## Calculated shear modulus, volume per atom and longitudinal speed of sound of crystals of space group P31m

The 13 crystals of space group P31m in the table below were treated with PET-MAD-S 1.6 in UPET 0.3.1, and their calculated shear modulus, volume per atom and longitudinal speed of sound are listed.

```
crystal         shear modulus (GPa)  volume per atom (Å³)  longitudinal speed of sound (km/s)
InB5N6                        235.6                   7.1                              11.474
Sc5AlN6                        71.1                  12.8                               8.328
Ga6AsN5                        88.8                  12.9                               6.750
Si6Ge5C                        62.3                  19.0                               6.673
Sc2AlIn3N6                     58.5                  14.2                               6.541
Zr3Hf3C5N                     132.3                  12.6                               6.321
Mg6SeS5                        19.3                  23.3                               5.970
HfSn5C6                        75.3                  16.1                               5.702
TaNbN                          97.9                  13.4                               5.502
Al5GaSb6                       27.8                  29.4                               4.483
Mg3Zn5CdSe9                    23.1                  24.5                               4.293
GaIn2Cu3Se3S3                  21.5                  22.1                               4.253
Mg3Zn6Cd3Se11S                 20.9                  24.8                               4.139
```

Crystals with a larger volume per atom generally have a lower shear modulus. This tendency is not without exceptions. Al5GaSb6 has a larger volume per atom than Mg6SeS5 (29.4 Å³ against 23.3 Å³), yet its shear modulus is higher (27.8 GPa against 19.3 GPa). Another departure from the tendency concerns TaNbN and Sc5AlN6, with volume per atom values of 13.4 Å³ and 12.8 Å³ and shear modulus values of 97.9 GPa and 71.1 GPa, respectively, so that the larger volume per atom is here accompanied by the higher shear modulus. Averaged over the 6 crystals that contain nitrogen, the volume per atom is 12.2 Å³. For the other crystals the mean is 22.7 Å³. Not all of the crystals listed need be obtainable in practice. Calculations such as these do not address that question, and some of the structures exist only on paper.